The table below lists the maximum zone-centre phonon frequency without LO shift, density and lattice parameter a of 15 crystals with the spinel structure, all calculated with MACE-MPA-0 in MACE.

```json
[
  {"crystal": "MgCr2S4", "max. phonon at Γ, no LO shift (cm⁻¹)": 353.6, "density (g/cm³)": 3.2, "a (Å)": 10.20},
  {"crystal": "CaY2Se4", "max. phonon at Γ, no LO shift (cm⁻¹)": 206.2, "density (g/cm³)": 4.0, "a (Å)": 12.07},
  {"crystal": "Al2GeO4", "max. phonon at Γ, no LO shift (cm⁻¹)": 684.2, "density (g/cm³)": 4.0, "a (Å)": 8.56},
  {"crystal": "La2CdS4", "max. phonon at Γ, no LO shift (cm⁻¹)": 293.0, "density (g/cm³)": 4.2, "a (Å)": 11.79},
  {"crystal": "Al2CoO4", "max. phonon at Γ, no LO shift (cm⁻¹)": 695.0, "density (g/cm³)": 4.3, "a (Å)": 8.19},
  {"crystal": "LiTi2Se4", "max. phonon at Γ, no LO shift (cm⁻¹)": 345.8, "density (g/cm³)": 4.5, "a (Å)": 10.74},
  {"crystal": "Y2MnSe4", "max. phonon at Γ, no LO shift (cm⁻¹)": 228.3, "density (g/cm³)": 4.6, "a (Å)": 11.66},
  {"crystal": "CaLu2S4", "max. phonon at Γ, no LO shift (cm⁻¹)": 324.6, "density (g/cm³)": 4.8, "a (Å)": 11.30},
  {"crystal": "CaFe2Se4", "max. phonon at Γ, no LO shift (cm⁻¹)": 233.0, "density (g/cm³)": 5.0, "a (Å)": 10.76},
  {"crystal": "ZnCr2O4", "max. phonon at Γ, no LO shift (cm⁻¹)": 609.8, "density (g/cm³)": 5.1, "a (Å)": 8.47},
  {"crystal": "CrIn2O4", "max. phonon at Γ, no LO shift (cm⁻¹)": 508.6, "density (g/cm³)": 6.0, "a (Å)": 9.15},
  {"crystal": "ZnFe2Se4", "max. phonon at Γ, no LO shift (cm⁻¹)": 245.0, "density (g/cm³)": 6.1, "a (Å)": 10.24},
  {"crystal": "CdNi2O4", "max. phonon at Γ, no LO shift (cm⁻¹)": 582.9, "density (g/cm³)": 6.2, "a (Å)": 8.59},
  {"crystal": "ZnCo2Se4", "max. phonon at Γ, no LO shift (cm⁻¹)": 286.6, "density (g/cm³)": 6.2, "a (Å)": 10.23},
  {"crystal": "Ga2CdO4", "max. phonon at Γ, no LO shift (cm⁻¹)": 669.9, "density (g/cm³)": 6.3, "a (Å)": 8.73}
]
```

Of the crystals in the table, CaY2Se4 has the largest lattice parameter a, 12.07 Å, and Al2CoO4 has the smallest, 8.19 Å. In most cases, the crystal with the larger lattice parameter a has the lower maximum zone-centre phonon frequency without LO shift. A counterexample is found in La2CdS4 and CaFe2Se4: 11.79 Å against 10.76 Å in lattice parameter a, so La2CdS4 has the larger lattice parameter a, but 293.0 cm⁻¹ against 233.0 cm⁻¹ in maximum zone-centre phonon frequency without LO shift, so its maximum zone-centre phonon frequency without LO shift is higher. Averaged over the 6 crystals that contain oxygen, the lattice parameter a is 8.62 Å. For the remaining crystals the average is 11.00 Å.